Worked example: distance to the site's neighbours, gap between filled and empty levels and change in volume per atom of point defects in crystals that contain zirconium

A table of 11 point defects in crystals that contain zirconium is given below, with the distance to the site's neighbours, gap between filled and empty levels and change in volume per atom of each. These quantities were computed with r2SCAN, and the unnamed code was used for the calculations.

| crystal | crystal structure | defect | mean distance to neighbours (Å) | gap between filled and empty levels (eV) | change in volume (%) |
|---|---|---|---|---|---|
| Ba2ZrHfO6 | P4/mmm | 4.17% F | 2.2302 | 0.00 | 0.47 |
| Zr3GeO8 | Cmmm | Cl-doped, cell of 24 atoms | 2.4911 | 0.00 | 4.99 |
| ZrPdSn | half-Heusler | P-doped, cell of 24 atoms | 2.6512 | 0.00 | -1.76 |
| ZrO2 | I4_1/amd | 12.5% F | 2.2365 | 0.00 | 2.01 |
| MgZr2PbS6 | Pmm2 | Ta-doped, cell of 30 atoms | 2.4189 | 0.00 | -0.47 |
| ZrHfTi2O8 | Cmm2 | Bi-doped, cell of 48 atoms | 2.1899 | 0.21 | 1.38 |
| Zr3Ni3Sb4 | I-43d | Pt-doped, cell of 40 atoms | 2.7510 | 0.50 | 1.15 |
| ZrSeF2 | P4/mmm | Ti-doped, cell of 32 atoms | 1.9911 | 0.54 | -2.11 |
| Zr3HfO8 | Pmm2 | V-doped, cell of 24 atoms | 1.8378 | 0.65 | -0.75 |
| La4Zr3HfO14 | R-3m | H-doped, cell of 44 atoms | 2.1648 | 0.89 | -0.33 |
| BaSrZrTiO6 | P4_2/m | V-doped, cell of 40 atoms | 1.9749 | 0.95 | -1.76 |

Clearly different values of gap between filled and empty levels are obtained for Bi-doped ZrHfTi2O8 (0.21 eV) and H-doped La4Zr3HfO14 (0.89 eV), even though their distance to the site's neighbours is nearly the same (2.1899 Å and 2.1648 Å). It can be seen that distance to the site's neighbours and gap between filled and empty levels mostly run in opposite directions: the crystals with a larger distance to the site's neighbours usually have a smaller gap between filled and empty levels. The trend does not hold everywhere. Compared with Ba2ZrHfO6 with 4.17% F, Pt-doped Zr3Ni3Sb4 has a larger distance to the site's neighbours (2.7510 Å against 2.2302 Å), but its gap between filled and empty levels is larger (0.50 eV against 0.00 eV).